For 8 boron-doped crystals that contain germanium, the table reports the change in volume per atom, distance to the site's neighbours and substitution energy, computed at the SevenNet-0 level in SevenNet.

\begin{tabular}{lrrrrr}
\hline
crystal & crystal structure & defect & change in volume (\%) & mean distance to neighbours (Å) & substitution energy (eV) \\
\hline
Si3Ge5 & P3m1 & B-doped, cell of 32 atoms & -2.4 & 2.18 & 1.282 \\
Si2Ge & Pm & B-doped, cell of 24 atoms & -3.0 & 2.16 & 0.908 \\
GeSn & zinc blende & B-doped, cell of 32 atoms & -4.3 & 2.15 & 1.323 \\
Ge & diamond & B-doped, cell of 54 atoms & -2.3 & 2.14 & 1.041 \\
SiGe5 & Imm2 & B-doped, +1\% biaxial strain in the (001) plane, cell of 30 atoms & -2.2 & 2.13 & 0.864 \\
GeC & zinc blende & B-doped, cell of 32 atoms & 0.8 & 2.05 & 0.225 \\
SnGeSiC & R3m & B-doped, cell of 28 atoms & 1.0 & 2.03 & -0.536 \\
Ge2SiN4 & R3m & B-doped, cell of 28 atoms & -1.3 & 1.77 & 3.234 \\
\hline
\end{tabular}

B-doped Si3Ge5 shows the largest distance to the site's neighbours in the set, 2.18 Å, while B-doped Ge2SiN4 shows the smallest, 1.77 Å. Crystals with a larger distance to the site's neighbours tend to have a smaller change in volume per atom, although the relation is not strict. B-doped Si3Ge5 and B-doped GeSn run against the tendency: with a distance to the site's neighbours of 2.18 Å against 2.15 Å, B-doped Si3Ge5 has the larger distance to the site's neighbours, whereas its change in volume per atom, -2.4 % against -4.3 %, is larger. Defect energies are given for neutral defects, with atoms exchanged with the pure elements.